**Substitution energy, change in volume per atom, density of states near the Fermi level and distance to the site's neighbours of tantalum-doped crystals**

This table holds 7 tantalum-doped crystals. Each row gives the substitution energy, change in volume per atom, density of states near the Fermi level and distance to the site's neighbours, calculated with PBEsol in the unnamed code.

```
crystal    crystal structure                      defect  substitution energy (eV)  change in volume (%)  DOS within 0.4 eV of the Fermi level (states/eV per atom)  mean distance to neighbours (Å)
Ba2TiRuO6              Fm-3m  Ta-doped, cell of 40 atoms                      −0.1                 1.086                                                       0.32                             1.98
Pa                       fcc  Ta-doped, cell of 27 atoms                       1.0                −0.937                                                       1.95                             3.19
VIr                   P4/mmm  Ta-doped, cell of 32 atoms                      −0.2                 1.125                                                       1.03                             2.74
Ru7Mo                   Cmm2  Ta-doped, cell of 32 atoms                      −0.5                 0.507                                                       0.82                             2.70
Zr2TiN3                P-3m1  Ta-doped, cell of 24 atoms                       1.5                −1.118                                                       0.35                             2.20
Hf4TiC2N3                R3m  Ta-doped, cell of 30 atoms                       0.4                −0.883                                                       0.26                             2.25
HfTi4N5                 R-3m  Ta-doped, cell of 40 atoms                       1.3                −0.504                                                       0.40                             2.18
```

The distance to the site's neighbours and the density of states near the Fermi level tend to rise together. A larger distance to the site's neighbours usually goes with a higher density of states near the Fermi level. Ta-doped HfTi4N5 has a distance to the site's neighbours of 2.18 Å and a density of states near the Fermi level of 0.40 states/eV per atom. Ta-doped Hf4TiC2N3 has a larger distance to the site's neighbours, 2.25 Å. Its density of states near the Fermi level, 0.26 states/eV per atom, is nonetheless lower. This pair goes against the trend.

The mean density of states near the Fermi level is 0.33 states/eV per atom for the 4 crystals that contain titanium and 1.27 states/eV per atom for all others. The density of states near the Fermi level ranges from 0.26 states/eV per atom for Ta-doped Hf4TiC2N3 to 1.95 states/eV per atom for Ta-doped Pa.

The defects have no charge, and their energies assume exchange of atoms with the pure elements.